## Crystals with the half-Heusler structure: minimum direct gaps

The data set covers 10 crystals with the half-Heusler structure. Their minimum direct gaps are computed values, from HSE06 calculations run in VASP 6.6.1. Before these calculations, all geometries had been optimised using r2SCAN. Mean atomic mass depends only on the formula, so it is listed as given rather than computed.

| crystal | mean atomic mass (u) | minimum direct gap (eV) |
|---|---|---|
| NbRhSn | 104.84 | 1.57 |
| NbRhPb | 134.34 | 1.65 |
| HfRhBi | 163.46 | 0.76 |
| TiRhAs | 75.23 | 2.38 |
| TaRuP | 104.33 | 2.30 |
| YPdSb | 105.70 | 1.37 |
| NaSrAs | 61.84 | 2.14 |
| TiInAu | 119.89 | 1.16 |
| HfInAu | 163.43 | 1.18 |
| ZrInAu | 134.34 | 0.89 |

The values of minimum direct gap span from 0.76 eV (HfRhBi) up to 2.38 eV (TiRhAs). On the whole, mean atomic mass and minimum direct gap move in opposite directions: where the mean atomic mass is higher, the minimum direct gap tends to be smaller. The trend does not hold for NbRhPb and YPdSb. Although NbRhPb has the higher mean atomic mass of the two (134.34 u versus 105.70 u), its minimum direct gap of 1.65 eV is larger than that of YPdSb (1.37 eV). Averaged over the 3 entries that contain indium, the minimum direct gap is 1.08 eV, compared with 1.74 eV for the rest. Although their mean atomic mass is almost identical, 104.33 u for TaRuP and 105.70 u for YPdSb, the two differ markedly in minimum direct gap: 2.30 eV against 1.37 eV.